### Calculated change in volume per atom and density of states near the Fermi level for ruthenium-doped crystals

The change in volume per atom and density of states near the Fermi level given here for 9 ruthenium-doped crystals were obtained by calculation, using PBEsol as implemented in the unnamed plane-wave code.

```
crystal   crystal structure                      defect  change in volume (%)  DOS within 0.4 eV of the Fermi level (states/eV per atom)
MoP2                 Cmc2_1  Ru-doped, cell of 36 atoms                −0.317                                                       0.19
FeCo3                P4/mmm  Ru-doped, cell of 32 atoms                 0.615                                                       1.28
V3Ir                  Pm-3n  Ru-doped, cell of 32 atoms                −0.101                                                       0.81
CrIr3            Cu3Au type  Ru-doped, cell of 32 atoms                −0.166                                                       0.77
Fe2B                 I4/mcm  Ru-doped, cell of 24 atoms                 1.772                                                       0.87
NbV3O8                 C2/m  Ru-doped, cell of 48 atoms                −1.139                                                       0.47
Sc5Co4Ni             P4/mmm  Ru-doped, cell of 40 atoms                 0.444                                                       0.56
WSi2                 I4/mmm  Ru-doped, cell of 48 atoms                −0.236                                                       0.16
FeCo2Si             Heusler  Ru-doped, cell of 32 atoms                 1.291                                                       1.02
```

Of all crystals in the table, Ru-doped Fe2B has the largest change in volume per atom (1.772 %) and Ru-doped NbV3O8 the smallest (−1.139 %). In most cases, a crystal whose density of states near the Fermi level is higher also has a change in volume per atom that is larger, although there are exceptions. Ru-doped FeCo3 and Ru-doped Fe2B go against this tendency. The density of states near the Fermi level of Ru-doped FeCo3 (1.28 states/eV per atom) is higher than that of Ru-doped Fe2B (0.87 states/eV per atom), yet its change in volume per atom (0.615 %) is smaller than the change in volume per atom of Ru-doped Fe2B (1.772 %).